### Results for crystals that contain carbon: formation energy and maximum atomic spin moment

We calculated the formation energy and maximum atomic spin moment of 11 crystals that contain carbon with PBE, using VASP, and collected the results in this table.

```
crystal     structure  formation energy (eV/atom)  max. spin moment of an atom (μB)
Ta3Fe2IrC       Fd-3m                       -0.43                               0.0
FeB3C          P2_1/c                        0.12                               0.0
V5Cd2C3          R-3m                       -0.34                               0.0
NiMo3C3          Cmcm                        0.20                               0.0
V4Fe2C          Fd-3m                       -0.26                               0.0
TiSi3SnC3        P3m1                        0.34                               0.1
TiNb4C2N3       P-6m2                       -0.80                               0.2
Cr21Mo2C6       Fm-3m                       -0.09                               0.2
Co8CN           Fm-3m                        0.13                               2.0
MnCr2GeC       I4/mcm                       -0.04                               2.1
Mn2BeCo5C2     P4/mbm                       -0.01                               3.2
```

In this table, the formation energy and the maximum atomic spin moment don't seem to be related in any clear way. The highest formation energy in the table belongs to TiSi3SnC3, at 0.34 eV/atom, and the lowest formation energy belongs to TiNb4C2N3, at -0.80 eV/atom.